The table gives electron affinity and band gap for 8 films that contain gallium, calculated with rev-vdW-DF2 in CP2K 2026.2. Crystal structures were relaxed with PBEsol before these calculations.

\begin{tabular}{lrrrr}
\hline
crystal & crystal structure & film & electron affinity (eV) & band gap (eV) \\
\hline
Al2Ga3Sb4As(010) & Cm & 8.6 Å & 4.05 & 0.7 \\
GaInS2(100) & Pmn2\_1 & 7.5 Å & 4.55 & 1.3 \\
Al2GaAs2P(11-20) & P3m1 & 5.9 Å & 5.17 & 0.3 \\
GaCuSe2(110) & I-42d & 4.0 Å & 3.88 & 1.8 \\
GaInO3(001) & C2/m & 17.7 Å & 6.18 & 0.6 \\
AlGaIn3P5(010) & Imm2 & 4.0 Å & 4.01 & 1.6 \\
Ga2SeS2(010) & Cc & 9.8 Å & 4.67 & 1.4 \\
Ga3AlN4(11-20) & P3m1 & 7.9 Å & 4.11 & 1.9 \\
\hline
\end{tabular}

Crystals with a larger band gap mostly have a smaller electron affinity. Not every pair follows the tendency. Ga2SeS2(010) has a larger band gap than Al2Ga3Sb4As(010) (1.4 eV and 0.7 eV), but its electron affinity is larger (4.67 eV and 4.05 eV). Of the crystals listed, GaInO3(001) has the largest electron affinity (6.18 eV). The smallest belongs to GaCuSe2(110) (3.88 eV).